Each row gives the calculated lattice parameter b, mean nearest-neighbour distance, lattice parameter c and density for one of 6 crystals of space group Aem2 that contain tellurium. The calculations used PET-OMat-S, run in UPET.

```
crystal,b (Å),mean nearest-neighbour distance (Å),c (Å),density (g/cm³)
CdAg2SiTe4,9.1521,2.6711,12.782,5.483
GaInAg2Te4,9.1491,2.7264,12.857,5.622
MgZnCd2Te4,9.1372,2.7633,13.015,5.024
In2HgTe4,9.1280,2.8382,12.629,5.944
ZnGa2Te4,8.6114,2.6593,11.994,5.342
GaCuTeS,8.0562,2.4135,11.520,5.170
```

Of all entries, MgZnCd2Te4 has the largest lattice parameter c, at 13.015 Å. GaCuTeS has the smallest, at 11.520 Å. Where the lattice parameter b is larger, the lattice parameter c is mostly larger too.

An exception is CdAg2SiTe4. With a larger lattice parameter b than MgZnCd2Te4 (9.1521 Å and 9.1372 Å), it has the smaller lattice parameter c (12.782 Å and 13.015 Å). Dividing the table by whether the crystals contain gallium gives 3 crystals with a mean lattice parameter c of 12.124 Å and a remainder with a mean of 12.809 Å.